### Computed minimum optical phonon frequency and mean nearest-neighbour distance for crystals that contain sulfur

Using the unnamed code at the PBEsol level, I obtained the minimum optical phonon frequency and mean nearest-neighbour distance for 16 crystals that contain sulfur, as tabulated below.

```
crystal    structure  min. optical phonon at Γ (cm⁻¹)  mean nearest-neighbour distance (Å)
Li2CuPS4         I-4                               82                                 2.18
LiYS2          I-42d                               77                                 2.50
Ga2S3             Cc                               68                                 2.25
ThKCuS3         Cmcm                               45                                 2.54
MgCd5S6           Cm                               43                                 2.49
MgZnCd2S4         Pm                               42                                 2.41
SnS2            Pbcn                               41                                 2.53
Mg5Te4S        I-4m2                               38                                 2.69
YCuS2           Pnma                               33                                 2.36
CdHgSeS         Pmm2                               29                                 2.56
CdZnS2          P3m1                               29                                 2.39
Zn5CdTe5S       P3m1                               23                                 2.57
InAu2BS4         I-4                              −32                                 2.14
Nb2S5           Pmmn                              −47                                 2.25
In2S3           C2/m                              −71                                 2.48
Hg3SeS2        P-3m1                             −102                                 2.75
```

Hg3SeS2 shows the largest mean nearest-neighbour distance in the table, 2.75 Å, while InAu2BS4 shows the smallest, 2.14 Å. In these data, knowing the mean nearest-neighbour distance of a crystal says little about its minimum optical phonon frequency. LiYS2 and In2S3 have nearly the same mean nearest-neighbour distance (2.50 Å and 2.48 Å) but clearly different minimum optical phonon frequencies (77 cm⁻¹ and −71 cm⁻¹). In the phonon frequencies I list in this table, a negative value stands for an imaginary frequency, which indicates that the structure is not stable in this form.